Using VASP with LDA, we calculated the ionisation energy and electron affinity for 11 single layers. The table shows what came out. All structures used here had first been relaxed with PBEsol.

| crystal | ionisation energy (eV) | electron affinity (eV) |
|---|---|---|
| MnBiSbTe4 | 4.65 | 4.54 |
| BiSbSe3 | 5.76 | 5.23 |
| BiSbTe2Se | 5.31 | 4.69 |
| MoSeS | 5.83 | 4.21 |
| GeSnSe4 | 5.91 | 5.76 |
| CdBiSbTe4 | 5.20 | 4.64 |
| BiSbS3 | 6.08 | 5.43 |
| BiSbTe3 | 5.32 | 4.58 |
| GaSe | 5.71 | 3.95 |
| ZrPtS4 | 6.10 | 5.42 |
| Sn2TeSe | 4.25 | 3.74 |

Crystals with a larger electron affinity mostly have a higher ionisation energy as well. BiSbTe2Se and MoSeS go against this. Although BiSbTe2Se has the larger electron affinity of the two, 4.69 eV against 4.21 eV, its ionisation energy is lower, 5.31 eV against 5.83 eV.

A similar exception appears for CdBiSbTe4 and GaSe. Here the electron affinity of CdBiSbTe4 is larger, 4.64 eV against 3.95 eV for GaSe, but the ionisation energy of CdBiSbTe4 is lower: 5.20 eV compared with 5.71 eV. The mean electron affinity is 4.44 eV for the 5 crystals that contain tellurium and 5.00 eV for those that do not. GeSnSe4 has the largest electron affinity here, 5.76 eV, while Sn2TeSe has the smallest electron affinity, 3.74 eV.